The mean nearest-neighbour distance and density of states near the Fermi level of crystals that contain aluminium

This table collects the calculated mean nearest-neighbour distance and density of states near the Fermi level of 17 crystals that contain aluminium. All values come from rev-vdW-DF2 calculations carried out in VASP.

| crystal | structure | mean nearest-neighbour distance (Å) | DOS within 0.2 eV of the Fermi level (states/eV per atom) |
|---|---|---|---|
| TiAlPt2 | P4/mmm | 2.6768 | 0.729 |
| LaTiAl4 | P6/mmm | 2.7575 | 0.626 |
| TiAl3 | Pmmm | 2.7157 | 0.544 |
| Ti2AlFeO6 | Pmm2 | 1.8501 | 0.543 |
| LaAl | CsCl type | 3.2780 | 0.413 |
| Al3SbSeS2 | Cm | 2.3799 | 0.410 |
| Al2PI | P-6m2 | 2.5255 | 0.370 |
| Al4Se3 | R-3m | 2.7144 | 0.366 |
| AlPd3Pb2Br2 | Imm2 | 2.7013 | 0.351 |
| AlBP2 | P3m1 | 2.1570 | 0.290 |
| AlBSb2 | C2/m | 2.2187 | 0.274 |
| AlCu | NiAs type | 2.5865 | 0.273 |
| AlGaAsN | R3m | 2.0496 | 0.235 |
| AlInBrN | R3m | 2.1291 | 0.204 |
| AlB4SbN4 | Cm | 1.5511 | 0.140 |
| AlBAs2 | Cmm2 | 2.0680 | 0.087 |
| Al2B2AsN3 | P3m1 | 1.7622 | 0.078 |

The density of states near the Fermi level ranges from 0.078 states/eV per atom for Al2B2AsN3 to 0.729 states/eV per atom for TiAlPt2. On the whole, a higher density of states near the Fermi level goes with a larger mean nearest-neighbour distance.

Ti2AlFeO6 is an exception: its density of states near the Fermi level is higher than that of AlCu (0.543 states/eV per atom against 0.273 states/eV per atom), yet its mean nearest-neighbour distance is smaller (1.8501 Å against 2.5865 Å). Of the crystals listed, 4 contain titanium. Their mean density of states near the Fermi level is 0.611 states/eV per atom, compared with 0.269 states/eV per atom for the others.